## Crystals that contain tellurium and their densities of states near the Fermi level

The table that follows gathers 19 crystals that contain tellurium together with their densities of states near the Fermi level. The values are not measured but calculated, with PBEsol as implemented in VASP 6.6.1. The column of mean atomic masses stands apart from the others: its values follow from the composition alone.

```
crystal            DOS within 0.2 eV of the Fermi level (states/eV per atom)  mean atomic mass (u)
MgCdTe2 (P4/mmm)                                                        0.27                    98
NbVTe4 (Cmmm)                                                           0.88                   109
MnTe (NiAs type)                                                        0.98                    91
SnTeSe (P3m1)                                                           0.51                   108
Fe2TeSe (Pmmn)                                                          0.99                    80
In2Au2Te3O3 (C2)                                                        0.19                   105
NbSbTe4 (Cmmm)                                                          0.47                   121
GaAgTeO (R3m)                                                           0.31                    80
Sc3Te3N (P-62m)                                                         0.12                    76
Ni3Te2 (P2_1/m)                                                         0.82                    86
TiMoTe4 (P4/mmm)                                                        1.15                   109
FeSbTe2S2 (P-6m2)                                                       0.65                    83
Zr2NbTe6 (C2/m)                                                         0.55                   116
Pd3TeSe5 (P31m)                                                         0.40                    94
GaAgTe2 (I4/mcm)                                                        0.18                   108
IrTe2 (C2/m)                                                            0.20                   149
LaTaTe2O2 (R-3m)                                                        0.62                   101
CuGe4Te3Se2 (Cm)                                                        0.38                    89
In2CuTe4 (I-4)                                                          0.51                   115
```

The highest density of states near the Fermi level in the table belongs to TiMoTe4 and the lowest to Sc3Te3N. For these crystals, mean atomic mass and density of states near the Fermi level seem to vary independently of one another. With a mean atomic mass of 108 u, SnTeSe is very close to TiMoTe4 at 109 u. The density of states near the Fermi level, on the other hand, is 0.51 states/eV per atom for SnTeSe and 1.15 states/eV per atom for TiMoTe4.